# A look at crystals that contain copper through their mean nearest-neighbour distance and formation energy

For 8 crystals that contain copper, we calculated the mean nearest-neighbour distance and formation energy with LDA, using CP2K. The results are collected in the table that follows. One column is different in kind: the mean atomic mass is simply worked out from the formula of each crystal.

```
crystal,mean atomic mass (u),mean nearest-neighbour distance (Å),formation energy (eV/atom)
CuPbBi2 (P4/mmm),172.2,3.0395,0.200
Al2Cu (antifluorite),39.2,2.4575,-0.225
Cu3AsSe2S2 (Cmm2),61.0,2.2718,-0.230
CuBiS2 (R-3m),84.2,2.5925,-0.255
GaCuS2 (P6_3/mmc),49.3,2.1881,-0.472
MgIn4CuS8 (F-43m),57.4,2.4232,-0.747
Al2CuGeS5 (P3m1),38.9,2.3817,-0.793
Sc2InCu3O6 (C2/m),40.9,1.8870,-2.163
```

Crystals with a larger mean nearest-neighbour distance tend to have a higher formation energy as well. The tendency does not hold everywhere. Compared with Cu3AsSe2S2, MgIn4CuS8 has a larger mean nearest-neighbour distance (2.4232 Å against 2.2718 Å) but a lower formation energy (-0.747 eV/atom against -0.230 eV/atom). No crystal here exceeds CuPbBi2 in formation energy, which reaches 0.200 eV/atom, and none falls below Sc2InCu3O6, at -2.163 eV/atom.